**Calculated change in volume per atom and distance to the site's neighbours of point defects in crystals that contain rubidium**

We collect here the change in volume per atom and distance to the site's neighbours of 8 point defects in crystals that contain rubidium. Each value was computed with PET-OMAD-S using UPET.

```
crystal    crystal structure                                           defect  change in volume (%)  mean distance to neighbours (Å)
RbLaGe2O6             P4/mmm                                          16.7% N                  2.19                             1.96
RbAgF3                I4/mcm                                          4.17% O                 -0.84                             2.01
CsRbSb2O6              Fm-3m                                         12.5% Sn                 -0.01                             2.11
Rb2SnF6                P-3m1                        K-doped, cell of 27 atoms                 -1.27                             3.01
RbBr                    Immm  6.25% Sr, +3% biaxial strain in the (110) plane                 -0.62                             3.10
RbBi2            cubic Laves                       In-doped, cell of 24 atoms                 -0.83                             3.27
RbIn2Au4              I4/mcm                       Sr-doped, cell of 28 atoms                 -1.10                             3.32
CsRb3                  Fm-3m                        K-doped, cell of 32 atoms                 -2.26                             4.71
```

Where the change in volume per atom is larger, the distance to the site's neighbours is usually smaller. A counterexample is found in RbBr with 6.25% Sr and RbAgF3 with 4.17% O. With -0.62 % against -0.84 %, RbBr with 6.25% Sr has the larger change in volume per atom. With 3.10 Å against 2.01 Å, its distance to the site's neighbours is still larger than that of RbAgF3 with 4.17% O.

With -0.84 % and -0.83 %, the changes in volume per atom of RbAgF3 with 4.17% O and In-doped RbBi2 are close. Their distances to the site's neighbours of 2.01 Å and 3.27 Å are not. Of the crystals listed, K-doped CsRb3 has the largest distance to the site's neighbours, at 4.71 Å. The smallest distance to the site's neighbours belongs to RbLaGe2O6 with 16.7% N, at 1.96 Å.